The table lists band gap and effective electron mass for 7 crystals that contain aluminium, calculated with LDA in PySCF 2.15.1. Relaxation of the structures was done earlier, with PBE. Mean atomic mass is taken from the formula alone.

| crystal | structure | mean atomic mass (u) | band gap (eV) | electron mass (mₑ) |
|---|---|---|---|---|
| AlInCdTe4 | I-4 | 109 | 1.132 | 0.123 |
| Al4As3P | P-43m | 45 | 1.410 | 0.312 |
| K2AlAgCl6 | Fm-3m | 43 | 1.668 | 0.297 |
| LaYAl2O6 | R32 | 38 | 4.568 | 1.869 |
| AlGaPN | Pmc2_1 | 35 | 0.637 | 0.203 |
| Al4AsP3 | P-43m | 34 | 1.302 | 0.296 |
| ScAlGaN3 | P3m1 | 31 | 1.258 | 0.459 |

On the whole, band gap follows effective electron mass: the larger the effective electron mass, the larger the band gap, with exceptions. One exception: the effective electron mass of ScAlGaN3 is larger than that of K2AlAgCl6, 0.459 mₑ against 0.297 mₑ, yet its band gap, 1.258 eV, is smaller than 1.668 eV. The largest effective electron mass belongs to LaYAl2O6 (1.869 mₑ), the smallest effective electron mass to AlInCdTe4 (0.123 mₑ).